## Layer spacing and mean nearest-neighbour distance for a set of sheets that contain fluorine

For 8 sheets that contain fluorine I computed layer spacing and mean nearest-neighbour distance at the PET-MAD-S 1.6+D3(BJ) level in UPET. The table gives the values.

```
crystal,form,layer spacing (Å),mean nearest-neighbour distance (Å)
KYI2F2,2 layers,10.86,2.6265
SrSbSe2F,2 layers,14.33,2.5829
BaSnF4,2 layers,10.84,2.3189
MoAsF,2 layers,6.10,2.2921
CdF2,"turned 180°, F over F",4.86,2.2432
BiSbN2F2,2 layers,5.83,2.0668
SnF4,2 layers,3.91,1.9464
CuAgF4,2 layers,2.93,1.8577
```

The mean nearest-neighbour distance and the layer spacing tend to rise together: a larger mean nearest-neighbour distance usually comes with a larger layer spacing. KYI2F2 and SrSbSe2F are an exception. KYI2F2 has the larger mean nearest-neighbour distance (2.6265 Å against 2.5829 Å). Yet its layer spacing is smaller, at 10.86 Å against 14.33 Å.

With mean nearest-neighbour distances of 2.3189 Å and 2.2921 Å, BaSnF4 and MoAsF are nearly alike in this respect, but not in layer spacing, which is 10.84 Å and 6.10 Å. Of all the crystals, SrSbSe2F has the largest layer spacing, at 14.33 Å, and CuAgF4 has the smallest, at 2.93 Å.